Here are the calculated band gap and net spin moment per atom for 7 crystals that contain oxygen, obtained with optB86b-vdW+U in VASP 6.6.1. Before these calculations, the structures were relaxed with PBEsol, a different method. For completeness: the mean atomic mass is derived from the formula alone.

```json
[
  {"crystal": "ZrTiMn2O6", "structure": "R3", "mean atomic mass (u)": 34.5, "band gap (eV)": 1.77, "net moment per atom (μB)": 1.00},
  {"crystal": "ZnCr2O4", "structure": "spinel", "mean atomic mass (u)": 33.3, "band gap (eV)": 2.80, "net moment per atom (μB)": 0.86},
  {"crystal": "Ti2AlBiO6", "structure": "R3", "mean atomic mass (u)": 42.8, "band gap (eV)": 0.00, "net moment per atom (μB)": 0.13},
  {"crystal": "ScTiAlBiO6", "structure": "R3", "mean atomic mass (u)": 42.5, "band gap (eV)": 0.00, "net moment per atom (μB)": 0.09},
  {"crystal": "Fe2SeO", "structure": "Cmmm", "mean atomic mass (u)": 51.7, "band gap (eV)": 0.79, "net moment per atom (μB)": 0.00},
  {"crystal": "MnGa2O4", "structure": "spinel", "mean atomic mass (u)": 36.9, "band gap (eV)": 2.03, "net moment per atom (μB)": 0.00},
  {"crystal": "Ba2MnCdO4", "structure": "P4/mmm", "mean atomic mass (u)": 63.3, "band gap (eV)": 0.00, "net moment per atom (μB)": 0.00}
]
```

Crystals with a larger net spin moment per atom mostly have a lower mean atomic mass, though not without exceptions. Ti2AlBiO6 and MnGa2O4 go against this. The net spin moment per atom of Ti2AlBiO6 is larger (0.13 μB against 0.00 μB), but its mean atomic mass is higher (42.8 u against 36.9 u).